Crystals that contain silicon: calculated mean nearest-neighbour distance and density

The table lists the mean nearest-neighbour distance and density of 10 crystals that contain silicon, as calculated with PBE in GPAW 26.7.0. The values of mean atomic mass were obtained from the formula, not from the calculations.

| crystal | structure | mean nearest-neighbour distance (Å) | mean atomic mass (u) | density (g/cm³) |
|---|---|---|---|---|
| Si3GeC2 | Imm2 | 1.9997 | 30.15 | 3.74 |
| Si3GeC2 | C2 | 2.0014 | 30.15 | 3.65 |
| Al4SiC2 | R3m | 2.1395 | 22.86 | 2.68 |
| Ca2Si3B | R32 | 2.3642 | 29.20 | 2.59 |
| AlMo6Si | Pm-3 | 2.5262 | 78.85 | 8.71 |
| Ti2PdPtSiGe | P-4m2 | 2.5584 | 82.99 | 7.93 |
| Nb8FeCoSi2 | P422 | 2.5694 | 76.18 | 7.86 |
| Si2Ge3Sn5 | Cm | 2.5943 | 86.76 | 4.97 |
| HfTaNb2Si4 | Pmm2 | 2.6321 | 82.20 | 8.30 |
| ScTaGa2Si2 | C2 | 2.6845 | 70.25 | 7.00 |

Crystals with a higher mean atomic mass tend to have a higher density as well. This tendency is not followed by Si2Ge3Sn5 and AlMo6Si. Although Si2Ge3Sn5 has the higher mean atomic mass (86.76 u, compared with 78.85 u for AlMo6Si), its density of 4.97 g/cm³ is lower than the 8.71 g/cm³ of AlMo6Si. The lower density of Si2Ge3Sn5 compared with AlMo6Si is accounted for by its volume per atom of 29.0 Å³, against 15.0 Å³. As density is mean atomic mass over volume per atom, this difference in volume more than offsets the heavier atoms of Si2Ge3Sn5.

With PBE, volumes are usually slightly overestimated compared with measurement, and densities are therefore slightly too low.